### Results for crystals that contain magnesium: volume per atom, formation energy, band gap and density

Calculated with PBE in SIESTA, the volume per atom, formation energy, band gap and density of 11 crystals that contain magnesium are collected in the table below.

| crystal | structure | volume per atom (Å³) | formation energy (eV/atom) | band gap (eV) | density (g/cm³) |
|---|---|---|---|---|---|
| MgZn3O4 | Pm | 12.330 | -1.8050 | 1.423 | 4.79 |
| Mg3CdCu2Te6 | Pm | 31.657 | -0.3718 | 0.000 | 4.71 |
| MgIr2O4 | spinel | 11.981 | -1.1188 | 1.080 | 9.36 |
| MgSc2O4 | spinel | 12.307 | -3.3591 | 3.881 | 3.44 |
| MgCdW2O8 | P2 | 12.282 | -2.1797 | 2.986 | 7.12 |
| SrMg2 | I4/mmm | 31.751 | -0.0533 | 0.000 | 2.37 |
| MgCd2MoO6 | I4/m | 11.937 | -1.7519 | 1.777 | 6.14 |
| SrMg2 | Cmcm | 31.698 | -0.0639 | 0.000 | 2.38 |
| MgCrF4 | Cmmm | 12.254 | -3.0530 | 0.000 | 3.44 |
| MgAlSi | P4/nmm | 18.393 | -0.0211 | 0.000 | 2.39 |
| CaMgZn2O4 | P-42m | 13.628 | -2.0712 | 1.957 | 3.95 |

The table shows a tendency for a higher density to go along with a smaller volume per atom. Not every pair follows this. For MgZn3O4, the density is higher than for MgCrF4 (4.79 g/cm³ against 3.44 g/cm³), but the volume per atom is larger (12.330 Å³ against 12.254 Å³).

Heavier atoms explain why MgZn3O4 is denser than MgCrF4 even with a larger volume per atom. Its mean atomic mass is 35.56 u, compared with 25.38 u for MgCrF4, and density is mean atomic mass divided by volume per atom. Another such case involves Mg3CdCu2Te6 and MgSc2O4. Although the density of Mg3CdCu2Te6 (4.71 g/cm³) is higher than that of MgSc2O4 (3.44 g/cm³), the volume per atom of Mg3CdCu2Te6 is larger, at 31.657 Å³ compared with 12.307 Å³. Although Mg3CdCu2Te6 has the larger volume per atom, it is the denser of the two because its atoms are heavier on average, 89.83 u against 25.46 u for MgSc2O4. Since density is the mean atomic mass divided by the volume per atom, this accounts for the difference. The largest volume per atom in the table belongs to SrMg2 (I4/mmm) (31.751 Å³), the smallest to MgCd2MoO6 (11.937 Å³). The 6 crystals that contain oxygen have a mean volume per atom of 12.411 Å³, the others one of 25.151 Å³.

PBE usually gives volumes slightly larger than measured, and so densities slightly too low.